# Crystals that contain iron: calculated bulk modulus, Debye temperature, volume per atom and formation energy

For 18 crystals that contain iron, we calculated the bulk modulus, Debye temperature, volume per atom and formation energy with MACE-MPA-0, using MACE, and collect the results in the following table.

```
crystal	bulk modulus (GPa)	elastic Debye temperature (K)	volume per atom (Å³)	formation energy (eV/atom)
Mn3Fe3GeSn (P-6m2)	88.71	341	12.99	0.04
Fe3Co5 (Pmm2)	201.80	456	11.52	0.00
MnFe2Ni7Ru2 (Pmmm)	206.64	497	11.81	0.00
Fe5Pt2Os (Cmmm)	191.60	344	13.25	-0.01
FeCoNi2 (P4mm)	181.78	454	11.21	-0.02
Fe3Ni3Sn2 (P-6m2)	136.46	338	13.63	-0.02
Fe3Co2 (I4/mmm)	212.98	529	11.72	-0.05
FePdB2 (Imma)	198.85	410	9.21	-0.07
FePd3 (C2/m)	164.18	328	14.84	-0.07
Fe5CuPt2 (Cmmm)	171.70	308	13.10	-0.07
Fe3Ni4Pd4Pt (Pmm2)	187.69	393	13.30	-0.09
Fe3Pd4Pt (P4/mmm)	181.15	351	14.49	-0.09
InFe2Co4Si (R-3m)	191.24	449	12.19	-0.14
Ga2FeTe4 (P-42m)	33.98	192	31.24	-0.21
Fe8Si7Ge (R3)	178.11	631	10.98	-0.45
Y2Fe3CoB4 (C222)	143.38	550	12.28	-0.48
VFeB (P-62m)	218.22	681	9.23	-0.56
LaFePtSi2 (I-4m2)	112.38	362	17.37	-0.85
```

In most cases, a larger volume per atom goes together with a lower bulk modulus. The trend does not hold for Fe5Pt2Os and Fe8Si7Ge. Although Fe5Pt2Os has the larger volume per atom of the two (13.25 Å³ against 10.98 Å³), its bulk modulus is higher than that of Fe8Si7Ge (191.60 GPa against 178.11 GPa). Of all entries, VFeB shows the highest bulk modulus, at 218.22 GPa, while Ga2FeTe4 shows the lowest bulk modulus, at 33.98 GPa.

Not all of these crystals are necessarily possible to make. Calculations like these cannot settle that, and some are known only on paper.